Calculated values of density and volume per atom for crystals that contain sulfur

Calculations with PBE in VASP were made for 10 crystals that contain sulfur, and the density and volume per atom obtained from them are listed below. The mean atomic mass was derived from the formula of each crystal rather than from the calculations.

```
crystal     structure  mean atomic mass (u)  density (g/cm³)  volume per atom (Å³)
Be4S            Pm-3m                 13.62             1.74                  13.0
Ge3PS4          P-43m                 47.14             2.32                  33.7
Mg2BeS3         P-3m1                 25.63             2.67                  15.9
ScS              Cmmm                 38.51             3.39                  18.9
BeTeS4           C2/m                 44.14             3.64                  20.1
Sn2S     antifluorite                 89.83             5.31                  28.1
TlS2           P4/mmm                 89.50             6.17                  24.1
Tl3S2           P-3m1                135.45             7.49                  30.0
Pd3S2           P-3m1                 76.68             7.86                  16.2
BeAu2S2          Immm                 93.41             9.51                  16.3
```

Crystals with a higher mean atomic mass tended to have a higher density as well. An exception was found in Ge3PS4 and ScS. Although the mean atomic mass was higher for Ge3PS4 (47.14 u) than for ScS (38.51 u), the density of Ge3PS4 was lower: 2.32 g/cm³ against 3.39 g/cm³. Ge3PS4 turned out less dense than ScS despite its heavier atoms, because they took up more room. The volumes per atom were 33.7 Å³ and 18.9 Å³, and since density is mass over volume per atom, this accounted for the result. The density ranged from 1.74 g/cm³ for Be4S to 9.51 g/cm³ for BeAu2S2.